The table lists the volume per atom, density and band gap of 9 crystals of space group P3m1 that contain selenium, calculated with PBE in VASP 6.6.1. Mean atomic mass: computed from the formula, independent of the calculations.

| crystal | volume per atom (Å³) | density (g/cm³) | band gap (eV) | mean atomic mass (u) |
|---|---|---|---|---|
| Cd3Te2Se | 34.1 | 5.5 | 0.2 | 112 |
| Cd4Se3 | 30.0 | 5.4 | 0.4 | 98 |
| Nb2PtSe5 | 24.1 | 6.7 | 0.0 | 97 |
| TiPdSe2 | 20.8 | 6.2 | 0.1 | 78 |
| Ga2Ge2Se3 | 26.0 | 4.8 | 0.0 | 75 |
| Mg2CdSe3 | 27.9 | 4.0 | 1.5 | 66 |
| Zn2BeSe3 | 21.6 | 4.8 | 1.8 | 63 |
| Mg4Se | 30.9 | 1.9 | 0.0 | 35 |
| ZnBe3Se | 14.6 | 3.9 | 0.0 | 34 |

No clear relation between band gap and mean atomic mass appears in this table.